PBE calculations in the unnamed code give the gap between filled and empty levels and maximum atomic spin moment shown below for 12 point defects in crystals that contain indium.

| crystal | crystal structure | defect | gap between filled and empty levels (eV) | max. spin moment of an atom (μB) |
|---|---|---|---|---|
| ScInSi2O7 | C2 | Mg-doped, cell of 44 atoms | 0.00 | 0.109 |
| Al2GaInO6 | Cm | 25% Cd | 0.00 | 0.110 |
| In2O3 | Pbca | Zn-doped, cell of 40 atoms | 0.00 | 0.157 |
| InAlN2 | I-42d | In vacancy, cell of 31 atoms | 0.00 | 0.169 |
| AlGaIn2O6 | R3 | Hg-doped, cell of 40 atoms | 0.00 | 0.173 |
| Zn2In2CdO6 | R3m | Zn-on-In antisite (5-fold site), cell of 44 atoms | 0.00 | 0.414 |
| YGaIn2O6 | R3 | In vacancy (site 1 of 2), cell of 39 atoms | 0.07 | 0.458 |
| GaInN2 | Cm | Ga vacancy (site 2 of 3), cell of 35 atoms | 0.00 | 0.498 |
| GaInAg2O4 | P-6m2 | 12.5% N | 0.00 | 0.505 |
| Sc2GaInN4 | P3m1 | Sc vacancy (site 2 of 2), cell of 31 atoms | 0.21 | 0.570 |
| GaIn3O6 | R3 | N-doped, cell of 40 atoms | 0.59 | 0.580 |
| Sc3InN4 | Pmm2 | Mn-doped, +2% biaxial strain in the (001) plane, cell of 32 atoms | 0.60 | 3.146 |

Broadly, a crystal with a larger gap between filled and empty levels also has a larger maximum atomic spin moment. This does not hold for the In vacancy in YGaIn2O6 and GaInAg2O4 with 12.5% N. Although the In vacancy in YGaIn2O6 has the larger gap between filled and empty levels (0.07 eV against 0.00 eV), its maximum atomic spin moment of 0.458 μB is smaller than the 0.505 μB of GaInAg2O4 with 12.5% N. Values of maximum atomic spin moment run from 0.109 μB (Mg-doped ScInSi2O7) up to 3.146 μB (Mn-doped Sc3InN4).